**Minimum direct gap, electron affinity and ionisation energy for a set of films that contain indium**

The table lists the minimum direct gap, electron affinity and ionisation energy of 14 films that contain indium, calculated with LDA in GPAW. The calculations start from structures that had already been relaxed with PBE.

| crystal | crystal structure | film | minimum direct gap (eV) | electron affinity (eV) | ionisation energy (eV) |
|---|---|---|---|---|---|
| GaInAsP(11-20) | R3m | 4.1 Å | 1.889 | 3.779 | 5.463 |
| In2AsP(11-20) | R3m | 4.3 Å | 1.869 | 3.717 | 5.380 |
| GaInAsN(11-20) | P3m1 | 3.8 Å | 1.665 | 3.967 | 5.578 |
| AgInTe2(11-20) | R3m | 4.7 Å | 1.432 | 4.110 | 5.527 |
| InP(110) | zinc blende | 8.4 Å | 1.171 | 4.195 | 5.366 |
| ScInS3(010) | Cm | 5.7 Å | 1.115 | 4.827 | 5.938 |
| InCuSe2(110) | I-42d | 4.1 Å | 1.113 | 4.445 | 5.558 |
| InBP2(11-20) | – | 7 Å, P at the surface | 0.929 | 4.531 | 5.067 |
| InAlN2(11-20) | R3m | 10.0 Å | 0.925 | 4.711 | 5.507 |
| InAs(110) | zinc blende | 6.6 Å | 0.729 | 4.661 | 5.139 |
| AlGaInAs3(11-20) | P3m1 | 6.2 Å | 0.629 | 4.797 | 5.252 |
| InSb(110) | zinc blende | 9.3 Å | 0.609 | 4.186 | 4.795 |
| YSc2InN4(110) | – | 10 Å, In at the surface | 0.448 | 4.270 | 4.638 |
| InTe(101) | I4/mcm | 5.5 Å | 0.327 | 4.438 | 4.765 |

The ionisation energy ranges from 4.638 eV for YSc2InN4(110) to 5.938 eV for ScInS3(010). As a rule, the crystals with the larger minimum direct gap are also those whose ionisation energy is higher. The trend does not hold everywhere. Compared with ScInS3(010), GaInAsP(11-20) has a larger minimum direct gap (1.889 eV against 1.115 eV), but its ionisation energy is lower (5.463 eV against 5.938 eV).